Band gap, mean nearest-neighbour distance and formation energy of crystals that contain oxygen

For 14 crystals that contain oxygen, the band gap, mean nearest-neighbour distance and formation energy given here were calculated with PBEsol, using the unnamed plane-wave code. Measured band gaps are usually larger than those obtained with PBEsol.

| crystal | structure | band gap (eV) | mean nearest-neighbour distance (Å) | formation energy (eV/atom) |
|---|---|---|---|---|
| SrHfO3 | R-3 | 4.55 | 2.13 | −3.3512 |
| ZrSiO4 | P-3m1 | 4.06 | 1.75 | −2.8640 |
| ScNbO4 | I4_1/a | 3.36 | 1.93 | −3.1286 |
| Sr2SnO4 | Cmce | 2.99 | 2.15 | −2.4799 |
| NbAsO4 | Pnna | 2.43 | 1.84 | −2.0601 |
| ScBiO4 | I-4 | 2.22 | 1.96 | −1.6479 |
| YIn3O6 | Pc | 1.82 | 2.15 | −2.0952 |
| SrTiAl2O6 | I-42m | 1.43 | 1.96 | −2.8972 |
| Ti3CuAgP6TeO24 | R3 | 0.84 | 1.63 | −2.2078 |
| Ca2ZrVO6 | P4/mmm | 0.00 | 2.07 | −2.9349 |
| BaSrTiNbO6 | P4/nmm | 0.00 | 2.14 | −3.1058 |
| Pb4Bi2O | I4/mmm | 0.00 | 2.74 | −0.2319 |
| CrCoPt2O4 | P-1 | 0.00 | 1.93 | −1.1297 |
| CsSeO4 | I4_1/amd | 0.00 | 1.90 | −0.8787 |

No clear connection between the band gap and the mean nearest-neighbour distance can be seen among these crystals. Pb4Bi2O shows the largest mean nearest-neighbour distance in the table (2.74 Å), while the smallest belongs to Ti3CuAgP6TeO24 (1.63 Å).